## Calculated density of states near the Fermi level, bulk modulus, volume per atom and Poisson's ratio of crystals that contain gold

This memo covers 10 crystals that contain gold. Their density of states near the Fermi level, bulk modulus, volume per atom and Poisson's ratio were calculated with the unnamed plane-wave code using r2SCAN, and the results are tabulated below.

<table>
<tr><th>crystal</th><th>DOS within 0.2 eV of the Fermi level (states/eV per atom)</th><th>bulk modulus (GPa)</th><th>volume per atom (Å³)</th><th>Poisson's ratio</th></tr>
<tr><td>InAuPd2 (P-3m1)</td><td>0.39</td><td>127.3</td><td>17.26</td><td>0.41</td></tr>
<tr><td>LuAu (CsCl type)</td><td>0.46</td><td>106.0</td><td>21.52</td><td>0.32</td></tr>
<tr><td>Ti3Au (Cu3Au type)</td><td>1.47</td><td>144.0</td><td>16.65</td><td>0.42</td></tr>
<tr><td>AuPd (CsCl type)</td><td>0.59</td><td>163.9</td><td>16.28</td><td>0.41</td></tr>
<tr><td>LaAuSb2 (P4/nmm)</td><td>0.24</td><td>71.1</td><td>26.48</td><td>0.34</td></tr>
<tr><td>AlAu (R-3m)</td><td>0.32</td><td>114.1</td><td>16.79</td><td>0.42</td></tr>
<tr><td>Ca6AuSiN2 (Fm-3m)</td><td>0.57</td><td>60.7</td><td>22.08</td><td>0.23</td></tr>
<tr><td>In2CuAu (P-3m1)</td><td>0.42</td><td>84.7</td><td>20.42</td><td>0.40</td></tr>
<tr><td>LiAuGe (P6_3/mmc)</td><td>0.28</td><td>73.9</td><td>16.61</td><td>0.37</td></tr>
<tr><td>Al2CoAu (Heusler)</td><td>0.60</td><td>168.0</td><td>13.61</td><td>0.42</td></tr>
</table>

Crystals whose bulk modulus is higher mostly show a higher Poisson's ratio as well. This does not hold for every pair. AuPd has the higher bulk modulus (163.9 GPa against 114.1 GPa for AlAu), yet its Poisson's ratio is lower: 0.41 against 0.42. Another exception concerns LuAu and LiAuGe. Although LuAu has the higher bulk modulus of the two, 106.0 GPa as opposed to 73.9 GPa, its Poisson's ratio of 0.32 is lower than the 0.37 found for LiAuGe. The bulk modulus ranges from 60.7 GPa for Ca6AuSiN2 to 168.0 GPa for Al2CoAu.